# Results for crystals of space group P2_1 that contain germanium: mean nearest-neighbour distance, longitudinal speed of sound and lattice parameter b

The table lists the mean nearest-neighbour distance, longitudinal speed of sound and lattice parameter b of 11 crystals of space group P2_1 that contain germanium, calculated with PET-OMat-S in UPET.

| crystal | mean nearest-neighbour distance (Å) | longitudinal speed of sound (km/s) | b (Å) |
|---|---|---|---|
| Mg2SiGeN4 | 1.8641 | 8.73 | 5.1149 |
| Fe2SiGe | 2.3108 | 6.54 | 4.5463 |
| Mn2SiGe | 2.3564 | 5.85 | 4.6438 |
| CoMoGe2 | 2.4314 | 5.35 | 4.7772 |
| Re2SiGe | 2.4396 | 4.96 | 4.8732 |
| FePdSiGe | 2.3706 | 4.93 | 4.7031 |
| PdMoGe2 | 2.5616 | 4.82 | 4.9507 |
| MnPtSiGe | 2.3878 | 4.37 | 4.6713 |
| Pt4Si3Ge | 2.4209 | 4.30 | 5.9845 |
| CoPdGe2 | 2.4458 | 4.03 | 4.8250 |
| Pt2SiGe | 2.4675 | 3.73 | 4.6970 |

Where the mean nearest-neighbour distance is larger, the longitudinal speed of sound is usually lower. The tendency fails for Re2SiGe and MnPtSiGe. Although Re2SiGe has the larger mean nearest-neighbour distance, 2.4396 Å against 2.3878 Å, its longitudinal speed of sound of 4.96 km/s is higher than the 4.37 km/s of MnPtSiGe. The comparison of CoMoGe2 with FePdSiGe gives one more exception. Although CoMoGe2 has the larger mean nearest-neighbour distance (2.4314 Å against 2.3706 Å), its longitudinal speed of sound is higher than that of FePdSiGe (5.35 km/s against 4.93 km/s).